Volume per atom, formation energy and density for crystals that contain rhodium: calculated values

The table below gives the volume per atom, formation energy and density of 12 crystals that contain rhodium, as calculated with SevenNet-0 in SevenNet. The mean atomic mass in the table was not calculated but follows from the formula of each crystal.

```json
[
  {"crystal": "CaRhO3 (Cmcm)", "volume per atom (Å³)": 11.509, "formation energy (eV/atom)": -1.717, "mean atomic mass (u)": 38.2, "density (g/cm³)": 5.5},
  {"crystal": "Rh3Pb2S2 (R-3m)", "volume per atom (Å³)": 19.658, "formation energy (eV/atom)": -0.385, "mean atomic mass (u)": 112.5, "density (g/cm³)": 9.5},
  {"crystal": "Fe2CoPt3Rh2 (Pmm2)", "volume per atom (Å³)": 13.781, "formation energy (eV/atom)": -0.118, "mean atomic mass (u)": 120.2, "density (g/cm³)": 14.5},
  {"crystal": "Rh3Mo (P6_3/mmc)", "volume per atom (Å³)": 14.476, "formation energy (eV/atom)": -0.310, "mean atomic mass (u)": 101.2, "density (g/cm³)": 11.6},
  {"crystal": "CoRh (C2/m)", "volume per atom (Å³)": 12.577, "formation energy (eV/atom)": 0.024, "mean atomic mass (u)": 80.9, "density (g/cm³)": 10.7},
  {"crystal": "LaRhGe3 (I4mm)", "volume per atom (Å³)": 20.302, "formation energy (eV/atom)": -0.768, "mean atomic mass (u)": 91.9, "density (g/cm³)": 7.5},
  {"crystal": "Fe2CoNiPt3Rh (Pmm2)", "volume per atom (Å³)": 13.363, "formation energy (eV/atom)": -0.086, "mean atomic mass (u)": 114.7, "density (g/cm³)": 14.3},
  {"crystal": "Al5Ni3CuRh (P4mm)", "volume per atom (Å³)": 12.650, "formation energy (eV/atom)": -0.674, "mean atomic mass (u)": 47.7, "density (g/cm³)": 6.3},
  {"crystal": "Al9Rh2 (P2_1/c)", "volume per atom (Å³)": 16.275, "formation energy (eV/atom)": -0.529, "mean atomic mass (u)": 40.8, "density (g/cm³)": 4.2},
  {"crystal": "Nb2Al5Cu2Rh5 (P4mm)", "volume per atom (Å³)": 14.053, "formation energy (eV/atom)": -0.700, "mean atomic mass (u)": 68.7, "density (g/cm³)": 8.1},
  {"crystal": "AlRh (CsCl type)", "volume per atom (Å³)": 13.558, "formation energy (eV/atom)": -1.112, "mean atomic mass (u)": 64.9, "density (g/cm³)": 8.0},
  {"crystal": "Ni2Pt2RhRu (C2)", "volume per atom (Å³)": 13.570, "formation energy (eV/atom)": 0.023, "mean atomic mass (u)": 118.6, "density (g/cm³)": 14.5}
]
```

The formation energy ranges from −1.717 eV/atom for CaRhO3 to 0.024 eV/atom for CoRh. A tendency can be seen for the density to be higher where the formation energy is higher. An exception is seen with Al9Rh2 and AlRh: Al9Rh2 has the higher formation energy (−0.529 eV/atom against −1.112 eV/atom), yet its density (4.2 g/cm³) is lower than that of AlRh (8.0 g/cm³). The mean formation energy is −0.060 eV/atom among the 3 crystals that contain cobalt and −0.686 eV/atom among the others.